We calculate the volume per atom and density of 8 crystals of space group Pm-3m with LDA, using VASP 6.6.1, and collect the results in the table below.

| crystal | volume per atom (Å³) | density (g/cm³) |
|---|---|---|
| Li | 18.68 | 0.62 |
| Mg3SiO | 14.20 | 2.74 |
| Ca3PbN | 37.16 | 3.05 |
| Sc | 23.29 | 3.21 |
| I | 37.38 | 5.64 |
| Ge | 18.57 | 6.50 |
| Zr | 22.85 | 6.63 |
| NbRu3C | 12.69 | 10.68 |

Sorting by density does not bring the volume per atom values into any clear order. The density follows from two numbers: the mean atomic mass and the volume per atom. Dividing the first, in u, by the second, in Å³, and multiplying by 1.6605 yields g/cm³. At the top of the range for volume per atom stands I with 37.38 Å³. At the bottom stands NbRu3C with 12.69 Å³.